# Results for crystals of space group P2/m that contain nitrogen: lattice parameter a, lattice parameter b and formation energy

The table below lists the lattice parameter a, lattice parameter b and formation energy of 12 crystals of space group P2/m that contain nitrogen. All values were calculated with PBEsol in Quantum ESPRESSO 7.5.

```
crystal    a (Å)  b (Å)  formation energy (eV/atom)
ZrHf2WN4   5.439   3.17                     -1.4994
YIn5N6     5.714   3.33                     -0.2104
ZrTi7N8    5.210   3.01                     -1.9495
Nb6CN5     5.381   3.10                     -1.1216
Ta6CN5     5.365   3.11                     -1.0279
Zr6HfTiN8  5.518   3.18                     -1.9526
ZrHf2TiN4  5.446   3.16                     -1.9326
V6CN5      4.994   2.89                     -1.0974
BaSrBrN    6.930   3.99                     -1.3637
Hf3Mo3CN5  5.386   3.12                     -1.0583
TiMo3N4    4.890   2.83                     -0.9429
HfNb7N8    5.405   3.10                     -1.3111
```

Among these crystals, BaSrBrN reaches the largest lattice parameter a. The crystal with the smallest lattice parameter a is TiMo3N4. The lattice parameter a and the lattice parameter b mostly rise together in this table. HfNb7N8 and Ta6CN5 form an exception. The lattice parameter a of HfNb7N8 (5.405 Å) is larger than that of Ta6CN5 (5.365 Å). Even so, the lattice parameter b of HfNb7N8 (3.10 Å) is smaller than that of Ta6CN5 (3.11 Å).